## Crystals of space group Amm2: band gaps

Calculations with r2SCAN0 in VASP 6.6.1 supplied the band gaps shown for the 10 crystals of space group Amm2 in this table. The geometries are taken from an earlier relaxation carried out with r2SCAN. The mean atomic mass needs no calculation of this kind, since it is fixed by the formula of each crystal.

| crystal | band gap (eV) | mean atomic mass (u) |
|---|---|---|
| Al4P3N | 1.398 | 26.86 |
| KScHf2O6 | 6.269 | 53.70 |
| KScTi2O6 | 4.970 | 27.58 |
| Al4SbP3 | 1.829 | 40.33 |
| Sr2HfTiO6 | 5.079 | 49.76 |
| ZnSnAs2 | 0.791 | 83.48 |
| KScZr2O6 | 6.183 | 36.25 |
| KScSn2O6 | 4.145 | 41.75 |
| CuAgC4N6 | 4.632 | 25.29 |
| Cd4TeSeS2 | 2.139 | 90.04 |

Within this table there is no discernible connection between the mean atomic mass and the band gap. Separating out the 5 crystals that contain oxygen gives a mean band gap of 5.329 eV for that group and 2.158 eV for the remainder. For KScTi2O6 4.970 eV, KScZr2O6 6.183 eV, KScHf2O6 6.269 eV, the band gap climbs at every step as the changing element moves further down its group.